### Calculated maximum shift of a host atom, defect formation energy and outward shift of the neighbours of indium vacancies

The table lists the maximum shift of a host atom, defect formation energy and outward shift of the neighbours of 6 indium vacancies, calculated with MACE-MPA-0+D3(BJ) in MACE.

| crystal | crystal structure | defect | max. shift of a host atom (Å) | defect formation energy (eV) | mean outward shift of neighbours (Å) |
|---|---|---|---|---|---|
| Al3GaIn2N6 | Cm | In vacancy (site 2 of 2), cell of 35 atoms | 0.1 | 5.487 | 0.005 |
| In2O3 | R-3c | In vacancy, cell of 29 atoms | 0.2 | 3.749 | 0.177 |
| Sc3InN4 | Pmmm | In vacancy, cell of 31 atoms | 0.1 | 3.641 | 0.065 |
| GaInAs2 | P-4m2 | In vacancy (site 2 of 2), cell of 23 atoms | 0.5 | 2.440 | −0.457 |
| Al3In2SbAs4 | R3m | In vacancy (next to 3 As and 1 Sb), cell of 29 atoms | 0.4 | 2.037 | −0.414 |
| In2TeSe | Pmn2_1 | In vacancy (site 1 of 4), cell of 31 atoms | 1.6 | 1.678 | −0.432 |

There is a general trend in the table. When the outward shift of the neighbours is larger, the maximum shift of a host atom is in most cases smaller. The trend does not hold for the In vacancy in In2O3 and the In vacancy in Al3GaIn2N6. Although the In vacancy in In2O3 has the larger outward shift of the neighbours, 0.177 Å compared with 0.005 Å, its maximum shift of a host atom of 0.2 Å is larger than that of the In vacancy in Al3GaIn2N6, 0.1 Å. With 0.177 Å, the outward shift of the neighbours of the In vacancy in In2O3 is the largest in the table. The outward shift of the neighbours of the In vacancy in GaInAs2, −0.457 Å, is the smallest. The energies are for neutral defects, where atoms are exchanged with the pure elements.